**The maximum zone-centre phonon frequency without LO shift and shear modulus of crystals that contain indium**

This table collects calculated values of maximum zone-centre phonon frequency without LO shift and shear modulus for 13 crystals that contain indium. The calculations used SevenNet-l3i5+D3(BJ) as implemented in SevenNet 0.13.0.

```json
[
  {"crystal": "ScInTe3", "structure": "Cm", "max. phonon at Γ, no LO shift (cm⁻¹)": 230, "shear modulus (GPa)": 9.10},
  {"crystal": "Ga3InTe4", "structure": "P3m1", "max. phonon at Γ, no LO shift (cm⁻¹)": 255, "shear modulus (GPa)": 11.45},
  {"crystal": "In4SbAs2P", "structure": "Amm2", "max. phonon at Γ, no LO shift (cm⁻¹)": 298, "shear modulus (GPa)": 19.27},
  {"crystal": "GaInS3", "structure": "R32", "max. phonon at Γ, no LO shift (cm⁻¹)": 342, "shear modulus (GPa)": 20.99},
  {"crystal": "In5AsP4", "structure": "R3m", "max. phonon at Γ, no LO shift (cm⁻¹)": 345, "shear modulus (GPa)": 33.54},
  {"crystal": "Y6ScInN8", "structure": "C2/m", "max. phonon at Γ, no LO shift (cm⁻¹)": 563, "shear modulus (GPa)": 101.85},
  {"crystal": "ScInO3", "structure": "Cm", "max. phonon at Γ, no LO shift (cm⁻¹)": 637, "shear modulus (GPa)": 39.43},
  {"crystal": "AlGaIn2O6", "structure": "P-6m2", "max. phonon at Γ, no LO shift (cm⁻¹)": 692, "shear modulus (GPa)": 77.41},
  {"crystal": "GaInCu2O4", "structure": "P-3m1", "max. phonon at Γ, no LO shift (cm⁻¹)": 713, "shear modulus (GPa)": 44.21},
  {"crystal": "Be2InN2Cl", "structure": "P-6m2", "max. phonon at Γ, no LO shift (cm⁻¹)": 726, "shear modulus (GPa)": 75.07},
  {"crystal": "AlInCu2O4", "structure": "Imm2", "max. phonon at Γ, no LO shift (cm⁻¹)": 750, "shear modulus (GPa)": 52.44},
  {"crystal": "Sc2AlInO6", "structure": "P-6m2", "max. phonon at Γ, no LO shift (cm⁻¹)": 764, "shear modulus (GPa)": 64.89},
  {"crystal": "GaInB2N4", "structure": "P-42m", "max. phonon at Γ, no LO shift (cm⁻¹)": 849, "shear modulus (GPa)": 111.77}
]
```

As a rule, a higher shear modulus goes with a higher maximum zone-centre phonon frequency without LO shift, though the rule need not hold for every pair. The tendency does not hold for Y6ScInN8 and AlInCu2O4. Although the shear modulus is higher for Y6ScInN8, at 101.85 GPa compared with 52.44 GPa, its maximum zone-centre phonon frequency without LO shift of 563 cm⁻¹ is lower than the 750 cm⁻¹ of AlInCu2O4. A further exception appears when AlGaIn2O6 is compared with Sc2AlInO6. Here AlGaIn2O6 shows the higher shear modulus (77.41 GPa against 64.89 GPa). Yet its maximum zone-centre phonon frequency without LO shift of 692 cm⁻¹ is lower than the 764 cm⁻¹ found for Sc2AlInO6. Of the crystals in the table, 5 contain oxygen. Their maximum zone-centre phonon frequency without LO shift averages 711 cm⁻¹, against 451 cm⁻¹ for the others. Among these crystals, GaInB2N4 reaches the highest maximum zone-centre phonon frequency without LO shift. The crystal with the lowest maximum zone-centre phonon frequency without LO shift is ScInTe3.